The table lists lattice parameter b, bulk modulus and mean nearest-neighbour distance for 8 crystals of space group Pm. All values were calculated with PBE+D3(BJ) in VASP.

| crystal | b (Å) | bulk modulus (GPa) | mean nearest-neighbour distance (Å) |
|---|---|---|---|
| GaInSe2 | 3.89 | 28.73 | 2.51 |
| Ga3InSe4 | 3.84 | 30.28 | 2.49 |
| ZrHfSe3S | 3.70 | 36.95 | 2.60 |
| NbInP2Br2 | 3.68 | 25.44 | 2.53 |
| ZrPtSe2S2 | 3.66 | 42.90 | 2.49 |
| ZrHfP2Cl2 | 3.65 | 32.70 | 2.56 |
| ZrHfSeS3 | 3.65 | 38.32 | 2.56 |
| TaReS4 | 3.18 | 62.19 | 2.40 |

The lattice parameter b ranges from 3.18 Å for TaReS4 to 3.89 Å for GaInSe2. Mostly, the lattice parameter b is smaller in crystals whose bulk modulus is higher. The tendency does not always hold. For Ga3InSe4, the bulk modulus is higher than for NbInP2Br2 (30.28 GPa against 25.44 GPa), and still its lattice parameter b is larger (3.84 Å against 3.68 Å). Of the crystals listed, 5 contain selenium. For them the lattice parameter b averages 3.75 Å. The remaining crystals average 3.50 Å.